## Table of minimum direct gap and density for crystals of three elements

This entry gives minimum direct gap and density for 19 crystals of three elements. The values come from PBEsol calculations in the unnamed plane-wave code. Mean atomic mass does not depend on the calculations. The formula fixes it.

```
crystal       structure  minimum direct gap (eV)  density (g/cm³)  mean atomic mass (u)
Cu2SiSe3             Cc                      0.3             5.36                    65
AlWO4              C2/m                      1.1             7.68                    46
Li3VO4           Pmn2_1                      4.1             2.69                    17
Y4InN5             R-3m                      1.1             6.44                    54
Na4HgSb2           R-3m                      0.9             3.83                    77
Na2NiO2            Immm                      1.1             3.74                    27
LuSbO4           I4_1/a                      2.3             8.34                    60
Al2In3Sb5          Imm2                      0.3             5.18                   101
BaW2Se6            C2/m                      0.4             6.57                   109
ZrHf2O6            Immm                      3.5             9.35                    60
Zr2Pb3S7         I4/mmm                      1.0             5.81                    86
KTaO3              Cmmm                      2.8             6.69                    54
HfWO5                Pm                      0.8             7.73                    63
ZrSeO             P2_13                      2.5             6.35                    62
GaAlN2            P-6m2                      1.9             4.95                    31
Mg2SeS             R-3m                      2.7             3.53                    40
GaAlP2             Ima2                      1.5             3.24                    40
Ba3B2P4      P2_12_12_1                      1.5             3.64                    62
YPtSb      half-Heusler                      0.3             9.68                   135
```

Minimum direct gap and mean atomic mass tend to move in opposite directions. Where the minimum direct gap is larger, the mean atomic mass is mostly lower. An example that breaks the trend is ZrHf2O6, whose minimum direct gap of 3.5 eV is larger than the 1.1 eV of Na2NiO2, but whose mean atomic mass of 60 u is higher than the 27 u of Na2NiO2.